**Crystals of space group Pmm2: band gaps**

This brief covers 9 crystals of space group Pmm2. The band gaps in the table come from my r2SCAN calculations in VASP. The geometries come from an earlier relaxation with PBEsol. The column for mean atomic mass is derived from each formula, not computed.

| crystal | mean atomic mass (u) | band gap (eV) |
|---|---|---|
| Al6Co2Ni3Cu | 43 | 0.00 |
| MoGeSnC | 75 | 0.00 |
| In3Ag5Sn4 | 113 | 0.00 |
| Sr2ScNbO6 | 41 | 1.73 |
| Nb2O5 | 38 | 1.78 |
| Zr3HfS8 | 59 | 1.14 |
| Al2GaInP4 | 45 | 1.83 |
| Ca2ScNbO6 | 31 | 2.84 |
| Mg2ScNbO6 | 28 | 3.07 |

The series Mg2ScNbO6 3.07 eV, Ca2ScNbO6 2.84 eV, Sr2ScNbO6 1.73 eV varies a single element down its group. The band gap falls throughout. As a rule, the band gap is smaller where the mean atomic mass is higher, with some exceptions. I note an exception in Zr3HfS8 and Al6Co2Ni3Cu. The mean atomic mass is 59 u for Zr3HfS8 and 43 u for Al6Co2Ni3Cu, and the band gap is 1.14 eV and 0.00 eV, so the band gap of Zr3HfS8 is larger.